**Screening of films with (100) faces: density of states near the Fermi level and work function**

This table reports calculated density of states near the Fermi level and work function for 9 films with (100) faces. All values come from LDA calculations performed in GPAW. All structures were first relaxed using PBE, and the present calculations were performed on these relaxed structures.

| crystal | crystal structure | film | DOS within 0.2 eV of the Fermi level (states/eV per atom) | work function (eV) |
|---|---|---|---|---|
| Pt2SiGe(100) | Pmn2_1 | 5.5 Å | 0.46 | 5.1 |
| CuPt2Ge3(100) | – | 12 Å, Cu at the surface | 0.47 | 4.6 |
| NiGe(100) | Pnma | 8.1 Å | 0.56 | 4.9 |
| Al2SnSb3(100) | – | 9 Å, Al at the surface | 0.57 | 4.6 |
| TaIrSi2(100) | Pmn2_1 | 6.2 Å | 0.65 | 4.9 |
| HfPtGe2(100) | Pmn2_1 | 7.7 Å | 0.68 | 4.7 |
| TiSi(100) | Cmmm | 7.3 Å | 0.74 | 4.1 |
| TiCoSi(100) | Pnma | 12.2 Å | 0.96 | 5.0 |
| AuPd(100) | P4/nmm | 5.7 Å | 1.19 | 5.6 |

The density of states near the Fermi level ranges from 0.46 states/eV per atom for Pt2SiGe(100) to 1.19 states/eV per atom for AuPd(100). No consistent tendency in the work function can be read from the density of states near the Fermi level for this set of crystals. Crystals that contain germanium, 4 in number, show a mean density of states near the Fermi level of 0.54 states/eV per atom, while the others show 0.82 states/eV per atom.